Calculated lattice parameter a and density of crystals of the Cu3Au type that contain yttrium

MACE-MPA-0 calculations performed in MACE provide the lattice parameter a and density of the 8 crystals of the Cu3Au type that contain yttrium collected here.

```json
[
  {"crystal": "YPt3", "a (Å)": 4.1423, "density (g/cm³)": 15.75},
  {"crystal": "YAl3", "a (Å)": 4.2664, "density (g/cm³)": 3.63},
  {"crystal": "YGa3", "a (Å)": 4.2835, "density (g/cm³)": 6.30},
  {"crystal": "YZr3", "a (Å)": 4.6447, "density (g/cm³)": 6.01},
  {"crystal": "YIn3", "a (Å)": 4.6493, "density (g/cm³)": 7.16},
  {"crystal": "YTl3", "a (Å)": 4.7787, "density (g/cm³)": 10.68},
  {"crystal": "YPb3", "a (Å)": 4.8846, "density (g/cm³)": 10.12},
  {"crystal": "Th3Y", "a (Å)": 5.0572, "density (g/cm³)": 10.08}
]
```

Within this set, the density gives no useful indication of the lattice parameter a. Down the group, the lattice parameter a rises at each step: YAl3 4.2664 Å, YGa3 4.2835 Å, YIn3 4.6493 Å, YTl3 4.7787 Å.